## Computed formation energy, density and volume per atom for a set of crystals of space group Amm2

This table gives calculated formation energy, density and volume per atom for 17 crystals of space group Amm2. The method is SevenNet-l3i5, and the program is SevenNet 0.13.0. The column of mean atomic masses is derived from the formulas rather than computed.

| crystal | formation energy (eV/atom) | density (g/cm³) | volume per atom (Å³) | mean atomic mass (u) |
|---|---|---|---|---|
| Fe3Co5 | -0.07 | 8.59 | 11.175 | 58 |
| TaNbW2Mo2 | -0.11 | 13.79 | 16.733 | 139 |
| YNbCoAu | -0.17 | 9.49 | 19.142 | 109 |
| Y2V2AlSb | -0.29 | 5.39 | 22.018 | 71 |
| Zr2In3Au3 | -0.33 | 11.30 | 20.531 | 140 |
| Ni2Pt4Ge3 | -0.34 | 13.76 | 14.964 | 124 |
| TiTaAl2 | -0.34 | 7.08 | 16.591 | 71 |
| Al4SbAs3 | -0.39 | 3.70 | 25.472 | 57 |
| AlWSeS3 | -0.45 | 5.27 | 20.278 | 64 |
| TaNb2Co3SiGe2 | -0.50 | 9.41 | 14.055 | 80 |
| Al3CoNiPt | -0.74 | 8.45 | 12.900 | 66 |
| Ti2SO3 | -2.46 | 3.89 | 12.515 | 29 |
| KZr2BiO6 | -2.56 | 5.81 | 15.038 | 53 |
| Ca2TiSnO6 | -2.59 | 4.39 | 12.950 | 34 |
| BaTi2SnO6 | -2.67 | 5.53 | 13.456 | 45 |
| BaTiO3 | -3.09 | 5.71 | 13.572 | 47 |
| La3ScO6 | -3.45 | 5.82 | 15.925 | 56 |

The highest formation energy belongs to Fe3Co5 (-0.07 eV/atom), the lowest formation energy to La3ScO6 (-3.45 eV/atom). There is a tendency for the formation energy to be higher in crystals whose mean atomic mass is higher.

Ni2Pt4Ge3 and Fe3Co5 go against the tendency. With 124 u against 58 u, the mean atomic mass of Ni2Pt4Ge3 is higher, while its formation energy, -0.34 eV/atom, is lower than that of Fe3Co5, -0.07 eV/atom. The trend also fails for La3ScO6 relative to Ti2SO3. Although its mean atomic mass is higher (56 u versus 29 u), La3ScO6 has a formation energy of -3.45 eV/atom, which is lower than the -2.46 eV/atom of Ti2SO3. Al4SbAs3 and La3ScO6 have nearly the same mean atomic mass, 57 u and 56 u, but clearly different formation energies: -0.39 eV/atom and -3.45 eV/atom. Averaged over the 6 crystals that contain oxygen, the formation energy is -2.80 eV/atom. For the remaining crystals it is -0.34 eV/atom.

A calculated result does not mean that the crystal can be made. Some of these crystals are so far only on paper.